Density of states near the Fermi level, lattice parameter a and density of crystals of space group P-6m2 that contain iodine

The table lists density of states near the Fermi level, lattice parameter a and density for 15 crystals of space group P-6m2 that contain iodine, calculated with PBE+D3(BJ) in GPAW 26.7.0. Mean atomic masses follow from the formulas, not from the calculations.

```
crystal    DOS within 0.2 eV of the Fermi level (states/eV per atom)  a (Å)  density (g/cm³)  mean atomic mass (u)
BiSbAs2I2                                                       1.00   4.43              6.1                122.40
VBi2SbI2                                                        0.83   3.71              8.2                140.74
TaSbAs2I2                                                       0.75   3.88              7.0                117.73
MoPI                                                            0.71   3.36              7.1                 84.61
TaMoI2N2                                                        0.70   3.22              9.1                 93.12
NbSbAs2I2                                                       0.64   3.89              6.1                103.05
TaFeP2I2                                                        0.61   3.45              7.4                 92.09
VSbAs2I2                                                        0.61   3.78              5.9                 96.06
VSbP2I2                                                         0.58   3.71              5.4                 81.41
WPI                                                             0.55   3.34              9.6                113.90
SbAs2PI2                                                        0.55   3.64              6.3                 92.73
TaAsI                                                           0.53   3.55              9.4                127.59
TaSbP2I2                                                        0.46   3.82              6.4                103.08
VInP2I2                                                         0.46   3.77              5.3                 80.25
WMoI2N2                                                         0.43   3.14              9.7                 93.60
```

Of all entries, BiSbAs2I2 has the largest lattice parameter a and WMoI2N2 the smallest lattice parameter a, at 4.43 Å and 3.14 Å. A larger lattice parameter a tends to go with a lower density, with some exceptions. Compared with VSbP2I2, TaSbAs2I2 has the larger lattice parameter a (3.88 Å against 3.71 Å), yet its density of 7.0 g/cm³ is higher than the 5.4 g/cm³ of VSbP2I2. Averaged over the 3 crystals that contain molybdenum, the lattice parameter a is 3.24 Å. Over the others it is 3.75 Å.

Some of these crystals exist only on paper, and calculations of this kind do not show which can be made.